**Computed band gaps, crystals that contain indium**

Calculations with r2SCAN0 in VASP 6.6.1 gave the band gaps of the 14 crystals that contain indium in this table. Structures: relaxed with r2SCAN before the calculations reported here. Only the mean atomic mass is taken from the formula. The calculations do not supply it.

| crystal | structure | mean atomic mass (u) | band gap (eV) |
|---|---|---|---|
| Ga5InSb6 | P3m1 | 99 | 1.323 |
| LuScAlInO6 | R3 | 46 | 6.482 |
| Sc2InN3 | P-3m1 | 41 | 3.112 |
| InCuSe2 | I-42d | 84 | 1.570 |
| ZnIn2SnO6 | R3 | 51 | 4.088 |
| Al2InSb3 | Cm | 89 | 2.413 |
| VInO4 | Cmcm | 38 | 5.739 |
| InGaZnO4 | R3m | 45 | 4.017 |
| GaIn4P5 | I-4 | 68 | 2.502 |
| AlInAs2 | I-42d | 73 | 2.435 |
| GaIn4Sb5 | I-4 | 114 | 1.182 |
| GaIn2N3 | P3m1 | 57 | 1.988 |
| Y6ScInN8 | P2/m | 50 | 2.460 |
| V2GaInO8 | P-1 | 35 | 4.333 |

Of these, LuScAlInO6 has the largest band gap (6.482 eV) and GaIn4Sb5 the smallest band gap (1.182 eV). As a tendency, the band gap is smaller where the mean atomic mass is higher.

LuScAlInO6 and Sc2InN3 go against it. Although the mean atomic mass of LuScAlInO6 (46 u) is higher than that of Sc2InN3 (41 u), its band gap (6.482 eV) is larger than the 3.112 eV of Sc2InN3. Split the table: 5 crystals contain oxygen, with a mean band gap of 4.932 eV. The others average 2.109 eV.